### Table of density and band gap for crystals that contain lead

Calculations with PBE, carried out in the unnamed plane-wave code, gave the density and band gap of 7 crystals that contain lead shown in the table.

```
crystal	density (g/cm³)	band gap (eV)
Cs2Mo2PbO8 (R-3m)	5.02	3.6
SnPb5S6 (P4/mmm)	6.96	0.7
PbTiO3 (P4mm)	7.14	2.0
PbTe (CsCl type)	8.67	0.0
Zr2Pb2O3 (I4/mmm)	8.70	0.0
TiPb2 (P6/mmm)	9.91	0.0
PbO (CsCl type)	11.15	0.6
```

A tendency was seen for the density to be lower in crystals with a larger band gap. The trend was broken by PbO and PbTe: although the band gap was larger for PbO (0.6 eV) than for PbTe (0.0 eV), the density of PbO was higher, at 11.15 g/cm³ against 8.67 g/cm³. The 4 crystals that contain oxygen had a mean band gap of 1.6 eV, compared with 0.2 eV for the remainder.